Data on crystals that contain lithium: Poisson's ratio, minimum direct gap and shear modulus

The table below lists the Poisson's ratio, minimum direct gap and shear modulus of 9 crystals that contain lithium, all calculated with PBEsol+D3 in SIESTA.

\begin{tabular}{lrrrr}
\hline
crystal & structure & Poisson's ratio & minimum direct gap (eV) & shear modulus (GPa) \\
\hline
Li2CdSnS4 & I-42m & 0.34 & 1.9 & 15.91 \\
LiInO2 & R-3m & 0.27 & 2.5 & 54.77 \\
LiAsBr4 & C2/m & 0.26 & 2.1 & 14.01 \\
LiAsI4 & C2/m & 0.25 & 1.4 & 13.17 \\
Li2S & P6\_3/mmc & 0.25 & 3.4 & 24.74 \\
Li2S & Pnma & 0.24 & 3.9 & 30.84 \\
LiInS2 & R-3m & 0.21 & 1.7 & 42.04 \\
Li2S & antifluorite & 0.20 & 4.4 & 35.53 \\
LiZnN & half-Heusler & 0.19 & 0.8 & 80.85 \\
\hline
\end{tabular}

No evident connection between the Poisson's ratio and the minimum direct gap emerges from these data. Among the 5 crystals that contain sulfur, the minimum direct gap averages 3.1 eV, whereas the others give a mean of 1.7 eV.